With MACE-MPA-0 in MACE, we calculate the Debye temperature, shear modulus and bulk modulus of 8 crystals of two elements and list them below.

| crystal | structure | elastic Debye temperature (K) | shear modulus (GPa) | bulk modulus (GPa) |
|---|---|---|---|---|
| TaAl3 | I4/mmm | 533.65 | 115 | 160.84 |
| MnPt3 | Cu3Au type | 307.51 | 91 | 241.07 |
| TaW3 | P4_2/mmc | 281.63 | 84 | 258.19 |
| FeRh | CsCl type | 349.16 | 60 | 198.13 |
| Pd2Pt3 | C2/m | 246.37 | 57 | 211.83 |
| Al5Cu | C2/m | 334.09 | 22 | 83.46 |
| CdTe | P3_121 | 173.54 | 17 | 42.00 |
| SrHg | CsCl type | 155.22 | 17 | 26.76 |

The Debye temperature and the shear modulus mostly go up together in this table. The tendency fails for FeRh against MnPt3: the Debye temperature of FeRh is higher (349.16 K versus 307.51 K), and still its shear modulus is lower (60 GPa versus 91 GPa). Another exception appears when we compare Al5Cu with TaW3. Although Al5Cu shows the higher Debye temperature (334.09 K against 281.63 K for TaW3), its shear modulus is lower, with 22 GPa against 84 GPa. We find the highest Debye temperature for TaAl3, at 533.65 K, and the lowest Debye temperature for SrHg, at 155.22 K.